Calculation of mean nearest-neighbour distance, density and formation energy for crystals that contain oxygen

The mean nearest-neighbour distance, density and formation energy of 9 crystals that contain oxygen have been calculated with SevenNet-l3i5, using SevenNet 0.13.0. The results are collected in the following table. Unlike the other columns, the mean atomic mass follows directly from the formula.

<table>
<tr><th>crystal</th><th>structure</th><th>mean nearest-neighbour distance (Å)</th><th>mean atomic mass (u)</th><th>density (g/cm³)</th><th>formation energy (eV/atom)</th></tr>
<tr><td>SrIr2PbO6</td><td>Pmn2_1</td><td>2.13</td><td>77.53</td><td>10.0</td><td>-1.16</td></tr>
<tr><td>Zn3CdO4</td><td>P3m1</td><td>2.04</td><td>46.57</td><td>5.7</td><td>-1.30</td></tr>
<tr><td>Ca3SiO</td><td>Imma</td><td>2.51</td><td>32.86</td><td>2.6</td><td>-1.48</td></tr>
<tr><td>Zn2SiO4</td><td>I4/mmm</td><td>1.81</td><td>31.83</td><td>5.6</td><td>-1.59</td></tr>
<tr><td>NbAlPb2O6</td><td>Pmm2</td><td>2.05</td><td>63.03</td><td>8.2</td><td>-2.08</td></tr>
<tr><td>La2ZnSnO6</td><td>P4/mmm</td><td>2.15</td><td>55.79</td><td>7.0</td><td>-2.35</td></tr>
<tr><td>ZrHf2SnO8</td><td>I-42m</td><td>2.04</td><td>57.91</td><td>8.3</td><td>-2.96</td></tr>
<tr><td>Sc3InO6</td><td>Cm</td><td>2.06</td><td>34.57</td><td>4.5</td><td>-2.98</td></tr>
<tr><td>ZrHf3O8</td><td>Pmm2</td><td>2.07</td><td>62.89</td><td>9.2</td><td>-3.45</td></tr>
</table>

- The lowest density was calculated for Ca3SiO and the highest for SrIr2PbO6, with values of 2.6 g/cm³ and 10.0 g/cm³ respectively.
- Where the density is higher, the mean atomic mass is mostly higher too.
- This tendency is not followed by Zn2SiO4 and Ca3SiO. Although Zn2SiO4 has the higher density (5.6 g/cm³, compared with 2.6 g/cm³ for Ca3SiO), its mean atomic mass of 31.83 u is lower than the 32.86 u of Ca3SiO.
- The atoms of Ca3SiO take up more room than those of Zn2SiO4, with a volume per atom of 21.11 Å³ against 9.51 Å³. This is why Ca3SiO is the less dense of the two even though its atoms are heavier, density being the mean atomic mass divided by the volume per atom.